The table below gives the density, mean nearest-neighbour distance and Young's modulus of 9 crystals of space group Pm-3m, all calculated with PBEsol in Quantum ESPRESSO.

```
crystal,density (g/cm³),mean nearest-neighbour distance (Å),Young's modulus (GPa)
Cs3NaI4,3.74,3.724,12
La4BiSb3,6.92,3.236,77
Na4HI3,3.23,3.121,24
LaSc3As4,5.33,2.816,123
Ag3IO,8.23,2.463,9
SrCd3O4,7.30,2.405,146
Sc3TlN,6.82,2.390,211
Mn3InC,8.44,2.089,295
Fe3RhN,8.76,2.046,267
```

The Young's modulus and the mean nearest-neighbour distance mostly run opposite: where the Young's modulus is higher, the mean nearest-neighbour distance tends to be smaller. Compare La4BiSb3 with Ag3IO: Young's modulus 77 GPa against 9 GPa, mean nearest-neighbour distance 3.236 Å against 2.463 Å. The Young's modulus of La4BiSb3 is higher, and still its mean nearest-neighbour distance is larger.

The 3 crystals that contain iodine have a mean Young's modulus of 15 GPa. For the others the mean is 186 GPa. The Young's modulus is highest for Mn3InC (295 GPa) and lowest for Ag3IO (9 GPa).